**Films with (10-10) faces, calculated density of states near the Fermi level, mean nearest-neighbour distance, work function and surface energy**

Each row gives the density of states near the Fermi level, mean nearest-neighbour distance, work function and surface energy of one of 10 films with (10-10) faces, as calculated with r2SCAN in VASP 6.6.1.

| crystal | crystal structure | film | DOS within 0.2 eV of the Fermi level (states/eV per atom) | mean nearest-neighbour distance (Å) | work function (eV) | surface energy (J/m²) |
|---|---|---|---|---|---|---|
| Sr(10-10) | hcp | 14.5 Å | 1.375 | 4.2228 | 2.55 | 0.386 |
| Mg2Sc(10-10) | P6_3/mmc | 8.3 Å | 1.199 | 3.1593 | 3.57 | 0.919 |
| Ta2C(10-10) | CdI2 type | 5.4 Å | 0.891 | 2.1197 | 3.66 | 3.736 |
| HfAl2(10-10) | P6_3/mmc | 4.5 Å | 0.767 | 2.6987 | 3.89 | 1.843 |
| MgGaAu2(10-10) | P6_3/mmc | 11.4 Å | 0.335 | 2.6387 | 4.21 | 1.294 |
| Ta2NbC3(10-10) | P-3m1 | 10.9 Å | 0.356 | 2.1186 | 4.22 | 3.360 |
| Cu2Ag(10-10) | P-3m1 | 11.7 Å | 0.279 | 2.5166 | 4.45 | 1.150 |
| TaN(10-10) | P-62m | 16.5 Å | 0.222 | 2.0836 | 4.58 | 2.926 |
| PtTe(10-10) | NiAs type | 3.7 Å | 0.331 | 2.7455 | 4.78 | 0.283 |
| NiSe(10-10) | NiAs type | 12.6 Å | 0.626 | 2.4522 | 5.21 | 0.534 |

Of all entries, Sr(10-10) has the largest mean nearest-neighbour distance, at 4.2228 Å, and TaN(10-10) the smallest, at 2.0836 Å. Where the surface energy is higher, the mean nearest-neighbour distance is mostly smaller.

HfAl2(10-10) goes against this: its surface energy is higher than that of NiSe(10-10) (1.843 J/m² against 0.534 J/m²), yet its mean nearest-neighbour distance is larger (2.6987 Å against 2.4522 Å). Ta2C(10-10) and TaN(10-10) also break the trend. Ta2C(10-10) has the higher surface energy, 3.736 J/m² against 2.926 J/m², yet its mean nearest-neighbour distance is larger than that of TaN(10-10), 2.1197 Å against 2.0836 Å.